# Table of lattice parameter a, Young's modulus and elastic constant C44 for crystals of space group P-6m2 that contain nitrogen

The table lists the lattice parameter a, Young's modulus and elastic constant C44 of 11 crystals of space group P-6m2 that contain nitrogen. All values come from calculations with PBEsol in Quantum ESPRESSO.

<table>
<tr><th>crystal</th><th>a (Å)</th><th>Young's modulus (GPa)</th><th>C44 (GPa)</th></tr>
<tr><td>TaV2N3</td><td>2.799</td><td>628</td><td>262.3</td></tr>
<tr><td>TaVN2</td><td>2.837</td><td>617</td><td>253.2</td></tr>
<tr><td>VWN2</td><td>2.802</td><td>601</td><td>205.0</td></tr>
<tr><td>TiMoN2</td><td>2.840</td><td>556</td><td>222.4</td></tr>
<tr><td>VW3N4</td><td>2.820</td><td>539</td><td>166.2</td></tr>
<tr><td>Ta2MoN3</td><td>2.907</td><td>518</td><td>169.4</td></tr>
<tr><td>TaW2N3</td><td>2.875</td><td>499</td><td>146.3</td></tr>
<tr><td>TiNbN2</td><td>2.936</td><td>468</td><td>147.8</td></tr>
<tr><td>Zr3MoN4</td><td>3.077</td><td>308</td><td>96.9</td></tr>
<tr><td>ScV2BrN2</td><td>3.068</td><td>184</td><td>31.1</td></tr>
<tr><td>MgTiIn2N4</td><td>3.516</td><td>137</td><td>82.9</td></tr>
</table>

The Young's modulus ranges from 137 GPa for MgTiIn2N4 to 628 GPa for TaV2N3. A higher Young's modulus generally goes along with a higher elastic constant C44 in this table, although the trend is not strict. VWN2 runs against this trend. Its Young's modulus is higher than that of TiMoN2 (601 GPa against 556 GPa), yet its elastic constant C44 is lower (205.0 GPa against 222.4 GPa). Averaged over the 4 crystals that contain tantalum, the Young's modulus is 566 GPa. The remaining crystals average 399 GPa.